VASP calculations with PBE gave the change in volume per atom and distance to the site's neighbours of the 9 point defects in crystals that contain gold set out in the table.

| crystal | crystal structure | defect | change in volume (%) | mean distance to neighbours (Å) |
|---|---|---|---|---|
| ZnAu3 | Cmce | 4.17% In | 0.97 | 2.919 |
| Au | Cmcm | 6.25% Ag, +0.8% biaxial strain in the (11-20) plane | 0.73 | 2.944 |
| AgAu | R-3m | 6.25% Cd | 0.55 | 2.949 |
| LaAu2Si2 | I4/mmm | Ag-doped, cell of 25 atoms | 0.02 | 2.631 |
| AuSb2 | Pa-3 | 25% Zn | -0.66 | 2.805 |
| Tl2Au | I4/mcm | 25% Pb | -0.68 | 3.570 |
| CrAuO2 | R-3m | 14.3% Zn | -1.00 | 2.130 |
| Au2Bi | cubic Laves | Ag-doped, cell of 24 atoms | -1.54 | 3.326 |
| CuAu7 | Fm-3m | 14.3% Ni | -5.53 | 2.850 |

Sorting by change in volume per atom does not bring the distance to the site's neighbours into any recognisable order here. Of the crystals listed, Tl2Au with 25% Pb has the largest distance to the site's neighbours, at 3.570 Å, whilst CrAuO2 with 14.3% Zn has the smallest, at 2.130 Å.